Crystals of space group P6/mmm and their calculated volume per atom and elastic constant C13

Calculations with PET-OMAD-S in UPET 0.3.1 supply the volume per atom and elastic constant C13 of 10 crystals of space group P6/mmm, and these values make up the table below. The mean atomic mass requires no calculation of the kind described above, since it is fixed by the formula.

<table>
<tr><th>crystal</th><th>volume per atom (Å³)</th><th>mean atomic mass (u)</th><th>C13 (GPa)</th></tr>
<tr><td>HfNbB4</td><td>9.389</td><td>52</td><td>158.9</td></tr>
<tr><td>ZrNbB4</td><td>9.537</td><td>38</td><td>141.9</td></tr>
<tr><td>WO3</td><td>15.049</td><td>58</td><td>30.9</td></tr>
<tr><td>BaGaAu4</td><td>22.647</td><td>166</td><td>35.2</td></tr>
<tr><td>BaSrCd10</td><td>24.716</td><td>112</td><td>32.8</td></tr>
<tr><td>In</td><td>26.181</td><td>115</td><td>14.1</td></tr>
<tr><td>LaCu5</td><td>15.271</td><td>76</td><td>76.1</td></tr>
<tr><td>WS3</td><td>26.993</td><td>70</td><td>25.3</td></tr>
<tr><td>Sn</td><td>26.745</td><td>119</td><td>-3.8</td></tr>
<tr><td>BaLaSi4</td><td>22.599</td><td>65</td><td>37.1</td></tr>
</table>

The highest elastic constant C13 in the table belongs to HfNbB4 (158.9 GPa), the lowest to Sn (-3.8 GPa). In most cases, the crystals whose elastic constant C13 is higher are those whose volume per atom is smaller. One exception is BaGaAu4. Its elastic constant C13 of 35.2 GPa exceeds the 30.9 GPa of WO3, while its volume per atom, at 22.647 Å³, is larger than that of WO3, at 15.049 Å³.